Computed elastic constant C44, bulk modulus and elastic constant C13 for crystals that contain iron

Here we collect the elastic constant C44, bulk modulus and elastic constant C13 of 14 crystals that contain iron. Every value was calculated with MACE-MPA-0, using MACE.

```
crystal      structure  C44 (GPa)  bulk modulus (GPa)  C13 (GPa)
Fe6NiPt         P4/mmm     122.06               199.2        191
FeNi2Pd         I4/mmm     116.12               184.8        155
FeNi            P4/mmm     114.97               179.5        131
Fe7Co3NiPd3       P4mm     110.58               171.2        163
Fe4CoNi2Cu      P4/mmm     103.23               164.5        135
Fe2Co2N         P4/mmm      91.85               210.8        159
FeNi2        CdI2 type      76.31               182.4        108
AlInFe2Co4        R-3m      74.10               190.1        111
Fe4Si3C             R3      72.48               165.4         97
Mn6Fe3Si2Ge      P-3m1      62.18               122.9         42
Fe2NiPt            R3m      43.50               171.3        109
NaLiFe2As2        P4mm      31.96                68.3         50
FeBiSO2           P4mm      23.25               113.6         80
Ta3Fe3S8          R-3m       9.45                69.0         46
```

Looking down the elastic constant C44 column, the largest value belongs to Fe6NiPt (122.06 GPa) and the smallest to Ta3Fe3S8 (9.45 GPa). If you sort the crystals by elastic constant C44, the elastic constant C13 generally climbs along with it, if not at every single step. FeNi goes against this: its elastic constant C44 is higher than that of Fe2Co2N (114.97 GPa against 91.85 GPa), yet its elastic constant C13 is lower (131 GPa against 159 GPa).